Volume per atom, bulk modulus, maximum zone-centre phonon frequency without LO shift and product of resistivity and mean free path for crystals that contain silicon

The table holds calculated volume per atom, bulk modulus, maximum zone-centre phonon frequency without LO shift and product of resistivity and mean free path. It covers 7 crystals that contain silicon. The method is r2SCAN, and the program is the unnamed code.

| crystal | structure | volume per atom (Å³) | bulk modulus (GPa) | max. phonon at Γ, no LO shift (cm⁻¹) | resistivity × mean free path (×10⁻¹⁶ Ω m²) |
|---|---|---|---|---|---|
| Hf2TiSi3 | P-3m1 | 18.179 | 119 | 377.1 | 38.7 |
| PdPtSi | half-Heusler | 15.342 | 202 | 323.2 | 9.5 |
| TiMoSi2Ge2 | F222 | 14.582 | 156 | 375.0 | 20.7 |
| NiPdSi4 | P4/mmm | 14.458 | 149 | 370.4 | 13.6 |
| TiVSi4 | F222 | 13.197 | 166 | 470.6 | 18.9 |
| TaSiC2 | P-4m2 | 12.342 | 205 | 725.5 | 10.8 |
| TaSiC2 | R3m | 12.260 | 211 | 730.2 | 15.8 |

The bulk modulus ranges from 119 GPa for Hf2TiSi3 to 211 GPa for TaSiC2 (R3m). Where the bulk modulus is higher, the volume per atom is usually smaller. Compare PdPtSi with NiPdSi4. The bulk modulus of PdPtSi, 202 GPa, is higher than the 149 GPa of NiPdSi4. The volume per atom of PdPtSi, 15.342 Å³, is larger than the 14.458 Å³ of NiPdSi4. This goes against the tendency.